### Table of elastic constant C44, mean nearest-neighbour distance and longitudinal speed of sound: crystals that contain ruthenium

The table gives elastic constant C44, mean nearest-neighbour distance and longitudinal speed of sound for 10 crystals that contain ruthenium, calculated with LDA in SIESTA 5.4.2. Mean atomic mass is not a calculated result. It follows from the formula.

\begin{tabular}{lrrrrr}
\hline
crystal & structure & C44 (GPa) & mean atomic mass (u) & mean nearest-neighbour distance (Å) & longitudinal speed of sound (km/s) \\
\hline
RuSi & P2\_13 & 147.6 & 64.6 & 2.3721 & 6.8 \\
Al2NiRu & P4/mmm & 125.3 & 53.4 & 2.5086 & 7.1 \\
Al6Ni2Ru & P-3m1 & 50.0 & 42.3 & 2.4219 & 6.4 \\
NiRu & P4/mmm & 204.9 & 79.9 & 2.5410 & 6.6 \\
Al2Ru & antifluorite & 40.3 & 51.7 & 2.4967 & 6.0 \\
RuO2 & Pa-3 & 188.0 & 44.4 & 1.9627 & 8.4 \\
HfRu & CsCl type & 88.6 & 139.8 & 2.7528 & 5.1 \\
Ni2RuGe6 & P-3m1 & 30.6 & 72.7 & 2.4491 & 4.7 \\
AlRu2Mo & Heusler & 125.9 & 81.3 & 2.6106 & 6.5 \\
RuS2 & Pa-3 & 108.5 & 55.1 & 2.2468 & 7.8 \\
\hline
\end{tabular}

Of the crystals listed, RuO2 has the highest longitudinal speed of sound (8.4 km/s). The lowest belongs to Ni2RuGe6 (4.7 km/s). On the whole, the longitudinal speed of sound is higher where the elastic constant C44 is higher. One exception: NiRu has a higher elastic constant C44 than RuS2, 204.9 GPa against 108.5 GPa, but a lower longitudinal speed of sound, 6.6 km/s against 7.8 km/s.